This entry holds the band gap and mean nearest-neighbour distance of 11 films that contain magnesium, as calculated with PBE in the unnamed code.

\begin{tabular}{lrrrr}
\hline
crystal & crystal structure & film & band gap (eV) & mean nearest-neighbour distance (Å) \\
\hline
MgAlInO4(11-20) & R3m & 8.3 Å & 1.793 & 1.93 \\
Mg2Cu3Au(001) & – & 13 Å, Mg at the surface & 0.000 & 2.60 \\
Mg2ZnO3(001) & Immm & 4.5 Å & 0.401 & 2.10 \\
MgZr3Hf2(11-20) & – & 10 Å, Mg at the surface & 0.000 & 3.08 \\
MgIn3(100) & I4/mmm & 4.6 Å & 0.000 & 3.20 \\
MgZn3CdCuO6(10-10) & – & 10 Å, Cu at the surface & 0.405 & 1.96 \\
LaMg(110) & CsCl type & 8.4 Å & 0.000 & 3.37 \\
Mg2ZnCdO4(010) & Amm2 & 16.0 Å & 0.984 & 1.99 \\
MgIn5(10-10) & P-62m & 10.1 Å & 0.000 & 3.23 \\
Mg3HgSeS3(11-20) & P3m1 & 6.2 Å & 2.106 & 2.44 \\
MgGeO3(0001) & R-3 & 13.9 Å & 3.627 & 1.92 \\
\hline
\end{tabular}

In most pairs of crystals, the one with the larger mean nearest-neighbour distance has the smaller band gap. Compare Mg3HgSeS3(11-20) and MgZn3CdCuO6(10-10): mean nearest-neighbour distance 2.44 Å and 1.96 Å, band gap 2.106 eV and 0.405 eV. Here the crystal with the larger mean nearest-neighbour distance has the larger band gap, against the trend.